Here we have 13 point defects in crystals that contain zinc, and the table gives their maximum atomic spin moment and maximum gap near the Fermi level as we calculate them with r2SCAN in VASP.

| crystal | crystal structure | defect | max. spin moment of an atom (μB) | max. gap near the Fermi level (eV) |
|---|---|---|---|---|
| ZnWO4 | P2/c | 12.5% N | 0.6 | 1.2 |
| MgZnO2 | P3m1 | 8.33% N | 0.5 | 1.2 |
| Mg2Zn3S5 | R3m | Sb-doped, cell of 40 atoms | 0.3 | 1.3 |
| Zn3Al2Se6 | R3 | 16.7% In | 0.2 | 1.5 |
| ZnCr2O4 | I4_1/amd | N-doped, cell of 28 atoms | 2.8 | 1.5 |
| InGaZnO4 | R3m | Li-doped, cell of 28 atoms | 0.5 | 1.6 |
| MgZn2O3 | P6_3mc | Zn vacancy (site 1 of 2), cell of 47 atoms | 0.4 | 1.7 |
| ZnS | zinc blende | 3.7% Au | 0.2 | 2.1 |
| Zn2SiO4 | I-42d | In-doped, cell of 28 atoms | 0.1 | 2.7 |
| Mg4ZnCdO6 | P2/m | Mg vacancy (site 2 of 2), cell of 23 atoms | 0.4 | 2.7 |
| KZn2BBr2O3 | R32 | B vacancy, cell of 35 atoms | 0.7 | 2.8 |
| Ba2ZnWO6 | Fm-3m | Ba vacancy, cell of 39 atoms | 0.1 | 3.4 |
| ZrZnF6 | Fm-3m | 16.7% O | 0.8 | 5.3 |

If we plot maximum gap near the Fermi level against maximum atomic spin moment for these crystals, we get no clear pattern.